For this table we calculated the formation energy and volume per atom of 12 crystals of space group P4/nmm, using PBEsol as implemented in VASP. Keep in mind that the mean atomic mass comes from the chemical formula, not from the calculations.

| crystal | formation energy (eV/atom) | volume per atom (Å³) | mean atomic mass (u) |
|---|---|---|---|
| HfWO4 | -2.54 | 10.2 | 71.05 |
| Mn2GaCo4Si | -0.38 | 10.9 | 55.43 |
| LuNiBC | -0.59 | 11.2 | 64.12 |
| WPO5 | -2.17 | 11.5 | 42.12 |
| Cr4AlGa | -0.09 | 12.1 | 50.78 |
| ReMoO6 | -1.83 | 13.5 | 47.27 |
| CaGeBO | -1.11 | 13.9 | 34.88 |
| ZrCuSi2 | -0.61 | 15.1 | 52.73 |
| Ge2SeS | -0.25 | 20.3 | 64.07 |
| Lu2BiN | -1.31 | 21.3 | 143.23 |
| Sn2SeS | -0.44 | 25.0 | 87.11 |
| CsKSnCl6 | -1.55 | 29.0 | 55.94 |

In this table, mean atomic mass and volume per atom do not appear to be related in any clear way. Averaged over the 4 crystals that contain oxygen, the volume per atom is 12.3 Å³. For the remaining crystals it is 18.1 Å³.